# Table of density, formation energy and mean nearest-neighbour distance for crystals of space group Cm that contain antimony

For each of 9 crystals of space group Cm that contain antimony, the table shows the density, formation energy and mean nearest-neighbour distance. These figures were computed with MACE-MPA-0+D3(BJ), using MACE 0.3.16.

```
crystal         density (g/cm³)  formation energy (eV/atom)  mean nearest-neighbour distance (Å)
AlGa2In3Sb6                5.43                      -0.060                               2.7069
AlGaInSb3                  5.21                      -0.074                               2.6740
AlGa4InSb6                 5.37                      -0.094                               2.6607
In6SbAsP4                  5.08                      -0.151                               2.5799
Al3In3Sb2As2P2             4.66                      -0.227                               2.4870
Bi5SbTe9                   7.64                      -0.235                               3.0810
Bi5SbTe8S                  7.53                      -0.247                               3.0174
Ga6SbAsP4                  4.68                      -0.337                               2.3877
Al6SbAsP4                  3.07                      -0.456                               2.3833
```

The density mostly follows the mean nearest-neighbour distance. A larger mean nearest-neighbour distance usually comes with a higher density. Not every crystal fits. AlGaInSb3 has the larger mean nearest-neighbour distance (2.6740 Å, against 2.6607 Å for AlGa4InSb6) but the lower density (5.21 g/cm³, against 5.37 g/cm³). At one end of the density column stands Bi5SbTe9 with 7.64 g/cm³. At the other end stands Al6SbAsP4 with 3.07 g/cm³.

Such calculations leave open whether every one of these crystals can be made. Some of them exist only on paper.